# Crystals that contain zirconium: product of resistivity and mean free path and basal-plane Drude plasma energy

The product of resistivity and mean free path and basal-plane Drude plasma energy shown here were calculated for 9 crystals that contain zirconium with the unnamed plane-wave code at the r2SCAN level.

```
crystal           resistivity × mean free path (×10⁻¹⁶ Ω m²)  basal-plane Drude plasma energy (eV)
ZrTiC2 (R-3m)                                           27.0                                  3.46
ZrMoC (I4_1md)                                          19.6                                  2.80
Zr2Si (I4/mcm)                                          19.4                                  2.80
Zr2AlN (R-3m)                                           16.9                                  4.14
ZrAu (P4/nmm)                                           13.6                                  4.71
LaZrN2 (R-3m)                                           13.6                                  5.42
Zr2HfCN2 (P-3m1)                                        10.2                                  6.79
ZrMo2CN2 (P3m1)                                          9.9                                  5.65
ZrC2 (P6/mmm)                                            7.2                                  8.82
```

At 27.0 ×10⁻¹⁶ Ω m², the product of resistivity and mean free path of ZrTiC2 is the largest in the table. At 7.2 ×10⁻¹⁶ Ω m², that of ZrC2 is the smallest. Product of resistivity and mean free path and basal-plane Drude plasma energy mostly change in opposite directions, with larger products of resistivity and mean free path going along with lower basal-plane Drude plasma energies. Compare ZrTiC2 and Zr2Si. With 27.0 ×10⁻¹⁶ Ω m², the product of resistivity and mean free path of ZrTiC2 is larger than the 19.4 ×10⁻¹⁶ Ω m² of Zr2Si, yet its basal-plane Drude plasma energy, 3.46 eV, is higher than 2.80 eV.